# Calculated outward shift of the neighbours and maximum gap near the Fermi level of point defects in crystals that contain germanium

The calculations used r2SCAN+D3(BJ) in VASP and cover 6 point defects in crystals that contain germanium. For each, the table gives the outward shift of the neighbours and maximum gap near the Fermi level.

| crystal | crystal structure | defect | mean outward shift of neighbours (Å) | max. gap near the Fermi level (eV) |
|---|---|---|---|---|
| GeSn2Se6 | P-31m | Se vacancy, cell of 26 atoms | 0.248 | 0.4 |
| GeSn3Se4S4 | P-3m1 | Sn vacancy (next to 3 S and 3 Se), cell of 35 atoms | −0.215 | 0.5 |
| GeSnSe3S | P3m1 | Sn vacancy, cell of 23 atoms | −0.033 | 0.3 |
| Mg8SiGe3 | Pm-3m | Mg vacancy, cell of 23 atoms | 0.035 | 0.5 |
| GeSnSe2S2 | C2/m | Se vacancy, cell of 35 atoms | 0.242 | 0.4 |
| GeSnS4 | P3m1 | Sn-on-Ge antisite, cell of 24 atoms | 0.097 | 1.1 |

For these crystals, knowing the outward shift of the neighbours says little about the maximum gap near the Fermi level. Across the table, the maximum gap near the Fermi level spans from 0.3 eV for the Sn vacancy in GeSnSe3S up to 1.1 eV for the Sn-on-Ge antisite in GeSnS4.